**Crystals that contain boron and their calculated maximum atomic spin moment and formation energy**

For 10 crystals that contain boron, the maximum atomic spin moment and formation energy were obtained from PBE calculations in VASP and are collected in the following table.

```
crystal              max. spin moment of an atom (μB)  formation energy (eV/atom)
HfNi3B4 (P6_3/m)                                  0.0                      -0.399
V9Mn3B8 (P2/m)                                    0.0                      -0.702
La2AlCo2B2 (C2/c)                                 0.0                      -0.256
Ta4Co2B (Fd-3m)                                   0.5                      -0.279
Ti3Co20B6 (Fm-3m)                                 1.1                      -0.343
GaFe2B2 (Cmmm)                                    1.4                      -0.240
Mn5SiB2 (I4/mcm)                                  1.7                      -0.406
CrFe2BAs (Cmcm)                                   2.0                      -0.012
Cr3Os5B2 (P4/mbm)                                 2.1                       0.026
FeCo20Re2B6 (Fm-3m)                               2.8                      -0.196
```

On the whole, crystals with a larger maximum atomic spin moment are found to have a higher formation energy. This tendency does not hold for Mn5SiB2 and La2AlCo2B2. Although Mn5SiB2 has the larger maximum atomic spin moment of the two (1.7 μB against 0.0 μB), its formation energy, -0.406 eV/atom, is lower than that of La2AlCo2B2, -0.256 eV/atom. A mean maximum atomic spin moment of 2.1 μB is obtained for the 3 crystals that contain iron, and one of 0.8 μB for the remaining crystals.

Calculations of this kind do not establish whether all of these crystals can be made, and some of them exist only on paper.